The table contains 15 crystals of three elements together with their formation energy, mean nearest-neighbour distance and density, which were calculated with LDA in VASP. The column with the mean atomic mass was added from the formulas and was not an output of the calculations.

```
crystal,formation energy (eV/atom),mean atomic mass (u),mean nearest-neighbour distance (Å),density (g/cm³)
Li6ZnCd (R-3m),-0.15,27.4,2.698,2.868
Ga2AsP (R-3m),-0.06,61.3,2.552,5.925
Ba4BiSb (I4mm),-0.86,146.7,3.516,5.936
ZrTi2O (Cmmm),-1.69,50.7,2.111,6.008
TiMoSi (I4_1md),0.14,57.3,2.428,6.154
CaPbH4 (P-6m2),-0.16,41.9,2.271,6.365
InCuI4 (P-3m1),-0.57,114.3,2.881,6.374
Sb4Te3Se3 (Cm),-0.18,110.7,2.865,6.502
Cu2SeO (P3m1),-0.26,55.5,1.992,6.509
Zn6WO8 (Fm-3m),-1.57,46.9,2.072,7.417
YNiSb (half-Heusler),-0.99,89.8,2.693,7.436
CeMg2Cu9 (P6_3/mmc),-0.13,63.4,2.517,7.677
Ca2Pt3O8 (R-3m),-1.75,61.0,2.051,7.924
Fe3Co2Ni (P4/mmm),0.07,57.3,2.391,9.010
HgPtPb (Imma),-0.07,201.0,2.799,15.662
```

No clear relation between mean nearest-neighbour distance and formation energy could be seen in this table. The formation energy ranged from -1.75 eV/atom for Ca2Pt3O8 to 0.14 eV/atom for TiMoSi. The 4 crystals that contain oxygen had a mean formation energy of -1.32 eV/atom, while the mean for the remaining crystals was -0.27 eV/atom. With a mean nearest-neighbour distance of 2.698 Å, Li6ZnCd was almost level with YNiSb, which had 2.693 Å. The formation energy of the two, however, was -0.15 eV/atom and -0.99 eV/atom, a clear difference.